We calculate density of states near the Fermi level, volume per atom and density for 12 crystals of space group Cmcm with PBE, running GPAW 26.7.0, and list the results below. The mean atomic mass is not a calculated result. It follows directly from the formula.

| crystal | DOS within 0.2 eV of the Fermi level (states/eV per atom) | volume per atom (Å³) | density (g/cm³) | mean atomic mass (u) |
|---|---|---|---|---|
| InCuAu | 0.277 | 17.65 | 11.77 | 125 |
| WSiGe | 0.169 | 14.56 | 10.82 | 95 |
| LiNiSi2 | 0.398 | 14.27 | 3.54 | 30 |
| LaRe2SiC | 0.499 | 16.58 | 11.05 | 110 |
| ZrVH3 | 0.522 | 8.85 | 5.45 | 29 |
| SrPb | 0.446 | 37.30 | 6.56 | 147 |
| LaNiSi2 | 0.445 | 18.15 | 5.80 | 63 |
| SrPd | 0.302 | 27.91 | 5.77 | 97 |
| CoRuH3 | 0.705 | 6.95 | 7.79 | 33 |
| WB | 0.410 | 10.48 | 15.42 | 97 |
| TiSi2 | 0.271 | 14.39 | 4.00 | 35 |
| NbWMo | 0.467 | 16.55 | 12.47 | 124 |

We see a general tendency for a higher mean atomic mass to go with a larger volume per atom. Compare NbWMo with LaNiSi2: the mean atomic mass of NbWMo is higher (124 u against 63 u), and still its volume per atom is smaller, at 16.55 Å³ against 18.15 Å³. The volume per atom spans from 6.95 Å³ for CoRuH3 to 37.30 Å³ for SrPb.